## Minimum optical phonon frequency, refractive index and maximum zone-centre phonon frequency without LO shift of crystals that contain antimony: calculated values

The minimum optical phonon frequency, refractive index and maximum zone-centre phonon frequency without LO shift of 10 crystals that contain antimony are given below. These values come from calculations with PBEsol in VASP 6.6.1. The calculations do not produce the mean atomic mass. That value is fixed by the composition of each crystal.

```
crystal        structure  min. optical phonon at Γ (cm⁻¹)  mean atomic mass (u)  long-wavelength refractive index  max. phonon at Γ, no LO shift (cm⁻¹)
Sr3SbCl3           Pm-3m                            44.40                  70.1                              2.14                                   185
Rb2Ca2SbAs          P4mm                            41.61                  74.6                              2.48                                   208
TaFeSb      half-Heusler                           184.08                 119.5                              4.58                                   278
NaSbN2              R-3m                           137.49                  43.2                              2.44                                   572
SrBiSbO6            P312                           106.53                  57.2                              2.00                                   627
SrSb2O6            P-31m                           125.08                  47.5                              1.87                                   648
Sb2O3               Pccn                            27.01                  58.3                              2.39                                   660
Ca2AlSbO6          Fm-3m                          -214.52                  32.5                              1.97                                   877
BSbO4                I-4                           169.17                  32.8                              1.88                                   912
TaPbSbO6           F-43m                           -78.29                  67.3                              2.33                                   916
```

Compare any two crystals in the table. In most cases, the one with the higher mean atomic mass also has the higher refractive index. An example against the trend is Sr3SbCl3 compared with NaSbN2. With 70.1 u against 43.2 u, Sr3SbCl3 has the higher mean atomic mass. Its refractive index, however, is lower: 2.14 against 2.44. We find the same kind of exception for SrSb2O6 and Ca2AlSbO6. Here SrSb2O6 has the higher mean atomic mass, 47.5 u compared with 32.5 u. Its refractive index should then follow the tendency. Instead, the refractive index of SrSb2O6 is lower, at 1.87 compared with 1.97 for Ca2AlSbO6. Look at the signs of the phonon frequencies in the table. A negative value marks an imaginary frequency. Such a frequency tells us that this form of the structure is not stable.